This table holds calculated values of the Poisson's ratio, maximum zone-centre phonon frequency without LO shift and mean nearest-neighbour distance for 6 crystals of three elements. The calculations were done in SIESTA at the LDA level.

```
crystal     structure  Poisson's ratio  max. phonon at Γ, no LO shift (cm⁻¹)  mean nearest-neighbour distance (Å)
ScNiBi   half-Heusler            0.268                                224.35                                2.647
TaNbP2           Imm2            0.270                                410.07                                2.501
ZrPtGe   half-Heusler            0.331                                216.78                                2.642
Zn3TeS2          P3m1            0.340                                360.87                                2.335
MgHgS2           P3m1            0.402                                339.55                                2.457
ZnCdO2          P-4m2            0.420                                525.25                                2.011
```

Crystals with a larger mean nearest-neighbour distance mostly have a lower Poisson's ratio, although this is a tendency rather than a strict rule. Not every pair follows this. Although ZrPtGe has a larger mean nearest-neighbour distance than TaNbP2 (2.642 Å against 2.501 Å), its Poisson's ratio is higher (0.331 against 0.270).